Calculated effective electron mass, band gap and effective hole mass of crystals of three elements

This table covers 6 crystals of three elements. For each, it gives the effective electron mass, band gap and effective hole mass, calculated with M11-L in VASP 6.6.1. The structures come from an earlier relaxation with r2SCAN.

```
crystal,structure,electron mass (mₑ),band gap (eV),hole mass (mₑ)
Hf2CN4,P-3m1,0.887,2.8,1.31
Ge2PN3,P2_1,0.651,0.9,0.62
Si2PN3,P2_1,0.600,2.5,0.94
SiGe5N8,R-3m,0.395,2.5,0.86
GaBP2,Cm,0.346,1.4,0.33
HfGe5N8,R-3m,0.146,0.9,0.37
```

A trend links the two properties. When the effective hole mass is larger, the band gap is usually larger as well. Ge2PN3 and GaBP2 go against this trend. The effective hole mass of Ge2PN3 is larger (0.62 mₑ against 0.33 mₑ). Yet its band gap is smaller: 0.9 eV against 1.4 eV.